### Gap between filled and empty levels and maximum atomic spin moment for a set of point defects in crystals that contain oxygen

The table below lists the gap between filled and empty levels and maximum atomic spin moment of 16 point defects in crystals that contain oxygen, all calculated with PBE in CP2K. The crystal structures used here had been relaxed beforehand with PBEsol.

```json
[
  {"crystal": "Zr2HfTiO8", "crystal structure": "P-42m", "defect": "Y-doped, cell of 24 atoms", "gap between filled and empty levels (eV)": 0.00, "max. spin moment of an atom (μB)": 0.1},
  {"crystal": "Zn3CdO4", "crystal structure": "Amm2", "defect": "16.7% Cu", "gap between filled and empty levels (eV)": 0.00, "max. spin moment of an atom (μB)": 0.6},
  {"crystal": "Mg2SiO4", "crystal structure": "P-3m1", "defect": "12.5% Na", "gap between filled and empty levels (eV)": 0.00, "max. spin moment of an atom (μB)": 0.2},
  {"crystal": "LaYNb2O8", "crystal structure": "C2", "defect": "Hf-doped, cell of 24 atoms", "gap between filled and empty levels (eV)": 0.00, "max. spin moment of an atom (μB)": 0.2},
  {"crystal": "HfZn2GeO6", "crystal structure": "R3", "defect": "Hf vacancy, cell of 39 atoms", "gap between filled and empty levels (eV)": 0.00, "max. spin moment of an atom (μB)": 0.0},
  {"crystal": "Mg2Zn3O5", "crystal structure": "R3m", "defect": "Mg vacancy (site 1 of 2), cell of 29 atoms", "gap between filled and empty levels (eV)": 0.00, "max. spin moment of an atom (μB)": 0.0},
  {"crystal": "YAlGaInO6", "crystal structure": "R3", "defect": "Zn-doped, cell of 40 atoms", "gap between filled and empty levels (eV)": 0.00, "max. spin moment of an atom (μB)": 0.1},
  {"crystal": "HfTi3O8", "crystal structure": "C222", "defect": "In-doped, cell of 36 atoms", "gap between filled and empty levels (eV)": 0.33, "max. spin moment of an atom (μB)": 0.6},
  {"crystal": "TaNbAl2O8", "crystal structure": "Cm", "defect": "Cd-doped, cell of 36 atoms", "gap between filled and empty levels (eV)": 0.37, "max. spin moment of an atom (μB)": 0.4},
  {"crystal": "La2O3", "crystal structure": "P-3m1", "defect": "N-doped, −1% biaxial strain in the (0001) plane, cell of 30 atoms", "gap between filled and empty levels (eV)": 0.44, "max. spin moment of an atom (μB)": 0.9},
  {"crystal": "LiBO2", "crystal structure": "I-42d", "defect": "Co-doped, cell of 32 atoms", "gap between filled and empty levels (eV)": 0.46, "max. spin moment of an atom (μB)": 2.9},
  {"crystal": "TaNbO5", "crystal structure": "Pm", "defect": "5% N", "gap between filled and empty levels (eV)": 0.74, "max. spin moment of an atom (μB)": 0.7},
  {"crystal": "LaB2ClO4", "crystal structure": "P-1", "defect": "N-doped, cell of 32 atoms", "gap between filled and empty levels (eV)": 0.77, "max. spin moment of an atom (μB)": 0.9},
  {"crystal": "YNbO4", "crystal structure": "P2_1", "defect": "Nb vacancy, cell of 23 atoms", "gap between filled and empty levels (eV)": 1.09, "max. spin moment of an atom (μB)": 0.5},
  {"crystal": "Hf3TiO8", "crystal structure": "I-42m", "defect": "F interstitial, cell of 25 atoms", "gap between filled and empty levels (eV)": 1.22, "max. spin moment of an atom (μB)": 0.5},
  {"crystal": "YAlIn2O6", "crystal structure": "R3", "defect": "25% Ce", "gap between filled and empty levels (eV)": 1.88, "max. spin moment of an atom (μB)": 1.0}
]
```

If the crystals are compared in pairs, the one with the larger gap between filled and empty levels mostly has the larger maximum atomic spin moment too. The F interstitial in Hf3TiO8 and N-doped La2O3 go against this trend. The F interstitial in Hf3TiO8 has the larger gap between filled and empty levels of the two (1.22 eV against 0.44 eV), yet its maximum atomic spin moment, 0.5 μB, is smaller than that of N-doped La2O3, 0.9 μB. Averaged over the 3 crystals that contain zinc, the gap between filled and empty levels is 0.00 eV. For the remaining crystals the mean is 0.56 eV.